Listed below are 9 crystals that contain iridium together with their maximum zone-centre phonon frequency without LO shift, minimum optical phonon frequency and density of states near the Fermi level. These values were obtained from rev-vdW-DF2 calculations in CP2K 2026.2.

```
crystal             max. phonon at Γ, no LO shift (cm⁻¹)  min. optical phonon at Γ (cm⁻¹)  DOS within 0.2 eV of the Fermi level (states/eV per atom)
IrO2 (rutile)                                     745.49                              183                                                        0.5
IrS2 (rutile)                                     476.95                             -113                                                        0.9
Li2ZnIr (F-43m)                                   424.72                              157                                                        0.3
LaIrP (I4_1md)                                    324.68                               84                                                        0.6
IrSe2 (rutile)                                    274.21                              -98                                                        1.2
AlIr3 (Cu3Au type)                                255.65                               90                                                        1.0
InIr3 (Cu3Au type)                                201.69                               87                                                        1.1
GaIr3 (Cu3Au type)                                194.56                               74                                                        1.2
Ir3Pb (Cu3Au type)                                162.03                               47                                                        1.5
```

The data indicate that maximum zone-centre phonon frequency without LO shift and density of states near the Fermi level tend to move in opposite directions. A higher maximum zone-centre phonon frequency without LO shift is mostly accompanied by a lower density of states near the Fermi level. This does not hold for IrSe2 and InIr3. The maximum zone-centre phonon frequency without LO shift is 274.21 cm⁻¹ for IrSe2 and 201.69 cm⁻¹ for InIr3, whereas the density of states near the Fermi level is 1.2 states/eV per atom for IrSe2 and 1.1 states/eV per atom for InIr3, so that the density of states near the Fermi level of IrSe2 is higher. The density of states near the Fermi level ranges from 0.3 states/eV per atom for Li2ZnIr to 1.5 states/eV per atom for Ir3Pb. For clarity, imaginary phonon frequencies are listed in the table as negative numbers. Any such entry indicates that the structure is unstable in this form.